Computed electron affinity, ionisation energy, mean nearest-neighbour distance and band gap for sheets that contain sulfur

Below, 6 sheets that contain sulfur with their electron affinity, ionisation energy, mean nearest-neighbour distance and band gap, each value calculated at the PBE+rVV10L level in VASP.

| crystal | form | electron affinity (eV) | ionisation energy (eV) | mean nearest-neighbour distance (Å) | band gap (eV) |
|---|---|---|---|---|---|
| MoS2 | 5 layers | 4.351 | 5.4 | 2.41 | 1.1 |
| ZrTiPtS6 | single layer | 5.224 | 6.1 | 2.44 | 0.9 |
| TiS2 | single layer | 6.051 | 6.8 | 2.44 | 0.7 |
| ZrTiSnS6 | single layer | 5.901 | 6.4 | 2.48 | 0.5 |
| InS | turned 180°, S over S | 4.742 | 6.2 | 2.54 | 1.5 |
| Sn2SeS | 2 layers | 3.699 | 4.4 | 2.69 | 0.7 |

As a rule, electron affinity and ionisation energy go up together here: a larger electron affinity mostly comes with a higher ionisation energy. ZrTiPtS6 goes against this: its electron affinity is larger than that of InS (5.224 eV against 4.742 eV), yet its ionisation energy is lower (6.1 eV against 6.2 eV). Ionisation energy ranges from 4.4 eV for Sn2SeS to 6.8 eV for TiS2. 3 of the crystals contain titanium. Their mean ionisation energy is 6.4 eV, compared with 5.3 eV for the rest.